### Crystals that contain osmium: calculated band gap, formation energy, Poisson's ratio and Young's modulus

The following data cover 11 crystals that contain osmium. For each crystal they give the band gap, formation energy, Poisson's ratio and Young's modulus, calculated with r2SCAN in VASP.

| crystal | band gap (eV) | formation energy (eV/atom) | Poisson's ratio | Young's modulus (GPa) |
|---|---|---|---|---|
| Ba2AlOsS6 (Fm-3m) | 0.00 | -1.15 | 0.3126 | 94 |
| Ba2InOsO6 (Fm-3m) | 1.01 | -2.24 | 0.2740 | 218 |
| Os7Re (P-6m2) | 0.00 | -0.05 | 0.2366 | 684 |
| Ba2AlOsSe6 (Fm-3m) | 0.00 | -0.94 | 0.3414 | 64 |
| Ba2GaOsO6 (Fm-3m) | 0.76 | -2.26 | 0.2763 | 233 |
| Ba2AlOsO6 (Fm-3m) | 0.56 | -2.56 | 0.2625 | 258 |
| Al3GaOs2 (C2) | 0.57 | -0.55 | 0.2522 | 310 |
| OsP2 (Pnnm) | 0.91 | -0.61 | 0.1954 | 412 |
| OsSi (P2_13) | 0.62 | -0.38 | 0.3321 | 226 |
| OsRe7 (P-6m2) | 0.00 | -0.03 | 0.2901 | 507 |
| ThOs2Ge2 (I4/mmm) | 0.00 | -0.52 | 0.2985 | 217 |

- At 0.3414, the Poisson's ratio of Ba2AlOsSe6 is the highest in the set. At 0.1954, that of OsP2 is the lowest.
- In most cases, a higher Poisson's ratio goes with a lower Young's modulus.
- OsRe7 runs against this tendency when compared with Ba2AlOsO6. Its Poisson's ratio is higher, with 0.2901 as opposed to 0.2625. Its Young's modulus, however, is higher, with 507 GPa as opposed to 258 GPa.